# Debye temperature, Poisson's ratio and maximum zone-centre phonon frequency without LO shift of crystals of space group P3m1

Calculated values of Debye temperature, Poisson's ratio and maximum zone-centre phonon frequency without LO shift are given for 11 crystals of space group P3m1. The calculations used SevenNet-0 in SevenNet 0.13.0.

| crystal | elastic Debye temperature (K) | Poisson's ratio | max. phonon at Γ, no LO shift (cm⁻¹) |
|---|---|---|---|
| EuSnAsN | 105.94 | 0.45 | 357 |
| NiPdSi | 218.45 | 0.43 | 340 |
| MgCo7O8 | 328.92 | 0.39 | 499 |
| Al3NiCu | 374.02 | 0.38 | 326 |
| VSiC2 | 564.91 | 0.37 | 752 |
| ZnHg2S3 | 178.64 | 0.37 | 289 |
| TaWCN | 373.46 | 0.37 | 737 |
| GaInAsN | 250.36 | 0.34 | 399 |
| Al2Ga4AsN5 | 410.46 | 0.33 | 723 |
| AlIn2AsP2 | 257.78 | 0.32 | 392 |
| TiNbCN | 640.14 | 0.30 | 608 |

Of all the entries, VSiC2 has the highest maximum zone-centre phonon frequency without LO shift, at 752 cm⁻¹. The lowest maximum zone-centre phonon frequency without LO shift, 289 cm⁻¹, is found for ZnHg2S3. Where the Debye temperature is higher, the maximum zone-centre phonon frequency without LO shift is mostly higher too. Al3NiCu and GaInAsN run against this: Al3NiCu has the higher Debye temperature (374.02 K against 250.36 K), yet its maximum zone-centre phonon frequency without LO shift is lower, 326 cm⁻¹ against 399 cm⁻¹.

Calculations of this kind do not show whether all of these crystals can be made, and some exist only on paper.